Films with (11-20) faces: calculated net spin moment per atom and density of states near the Fermi level

Using VASP 6.6.1 with r2SCAN, I obtained net spin moment per atom and density of states near the Fermi level for 12 films with (11-20) faces. These are listed in the table. I took the crystal structures from a previous relaxation with PBE.

| crystal | crystal structure | film | net moment per atom (μB) | DOS within 0.2 eV of the Fermi level (states/eV per atom) |
|---|---|---|---|---|
| Ti5Se2S3(11-20) | – | 8 Å, Se at the surface | 0.371 | 0.34 |
| CdNiSe2(11-20) | R3m | 4.1 Å | 0.259 | 0.45 |
| AlCoAg(11-20) | P3m1 | 4.2 Å | 0.646 | 0.60 |
| CoCu(11-20) | R-3m | 7.5 Å | 0.910 | 0.62 |
| TiIn(11-20) | WC type | 9.3 Å | 0.556 | 0.65 |
| FePd(11-20) | R-3m | 8.1 Å | 1.725 | 0.72 |
| FeNi(11-20) | R-3m | 6.3 Å | 1.882 | 0.78 |
| FeCo(11-20) | WC type | 5.0 Å | 2.450 | 0.83 |
| CoNiPd(11-20) | P3m1 | 3.9 Å | 1.099 | 0.91 |
| Co2Pd(11-20) | CdI2 type | 3.9 Å | 1.456 | 0.95 |
| Co2Ir(11-20) | CdI2 type | 6.6 Å | 1.510 | 0.97 |
| PrHg2(11-20) | P6/mmm | 5.1 Å | 1.296 | 1.59 |

On the whole, a larger net spin moment per atom goes with a higher density of states near the Fermi level in this table. This does not hold for FeNi(11-20) and PrHg2(11-20). Although FeNi(11-20) has the larger net spin moment per atom (1.882 μB against 1.296 μB), its density of states near the Fermi level of 0.78 states/eV per atom is lower than that of PrHg2(11-20), 1.59 states/eV per atom. The mean net spin moment per atom is 2.019 μB for the 3 crystals that contain iron and 0.900 μB for those that do not. The largest net spin moment per atom in the table belongs to FeCo(11-20) (2.450 μB), the smallest to CdNiSe2(11-20) (0.259 μB).